## Calculated mean nearest-neighbour distance and density of crystals that contain boron

For 18 crystals that contain boron, the mean nearest-neighbour distance and density have been calculated with PBE+D3(BJ), using VASP. The results are collected in the table below. Unlike the other columns, the mean atomic mass was not calculated but derived from the formula.

| crystal | mean nearest-neighbour distance (Å) | mean atomic mass (u) | density (g/cm³) |
|---|---|---|---|
| CuB2I8 (P-3m1) | 2.297 | 100.03 | 4.9 |
| InB2Sb3 (P-6m2) | 2.335 | 83.62 | 6.1 |
| InB6Sb7 (Fmm2) | 2.185 | 73.71 | 5.4 |
| GaInBAs3 (P6_3mc) | 2.378 | 70.02 | 6.3 |
| B2SbAs3 (P-3m1) | 2.105 | 61.36 | 5.8 |
| In2B4As3P3 (Amm2) | 2.057 | 49.21 | 4.5 |
| Al2BAs3 (I-4m2) | 2.300 | 48.26 | 4.1 |
| AlBAs2 (P-4m2) | 2.214 | 46.91 | 4.3 |
| InB2N3 (Cm) | 1.637 | 29.74 | 4.6 |
| B2AsN (P-4m2) | 1.773 | 27.64 | 4.9 |
| Ga2B3PN4 (R3m) | 1.706 | 25.89 | 4.7 |
| InB5P2N4 (Cm) | 1.584 | 23.90 | 3.3 |
| BP (wurtzite) | 1.946 | 20.89 | 3.0 |
| B7SbN8 (P-6m2) | 1.607 | 19.34 | 3.0 |
| ScB2N3 (P-6m2) | 1.657 | 18.10 | 2.7 |
| Al2B4PN5 (P-3m1) | 1.808 | 16.52 | 2.5 |
| AlB7N8 (Pmm2) | 1.464 | 13.42 | 2.3 |
| BN (zinc blende) | 1.562 | 12.41 | 3.5 |

The values of density are bounded by those of GaInBAs3 and AlB7N8, at 6.3 g/cm³ and 2.3 g/cm³ respectively. Crystals with a higher density tend to have a higher mean atomic mass as well, although the relation is not strict. This does not hold for Ga2B3PN4 and Al2BAs3. The density is 4.7 g/cm³ for Ga2B3PN4 and 4.1 g/cm³ for Al2BAs3, while the mean atomic mass is 25.89 u and 48.26 u, so the mean atomic mass of Ga2B3PN4 is lower. Its heavier atoms notwithstanding, Al2BAs3 is less dense than Ga2B3PN4. The explanation lies in the volume per atom, which is 19.6 Å³ for Al2BAs3 and 9.1 Å³ for Ga2B3PN4. A similar departure is observed when B2AsN is compared with In2B4As3P3. The density is higher for B2AsN (4.9 g/cm³) than for In2B4As3P3 (4.5 g/cm³), whereas the mean atomic mass of B2AsN (27.64 u) is lower than that of In2B4As3P3 (49.21 u). The lower density of In2B4As3P3 relative to B2AsN, despite its heavier atoms, is explained by its volume per atom of 18.0 Å³, compared with 9.5 Å³ for B2AsN. Averaged over the 9 crystals that contain nitrogen, the density is 3.5 g/cm³. For the remaining crystals the mean is 4.9 g/cm³.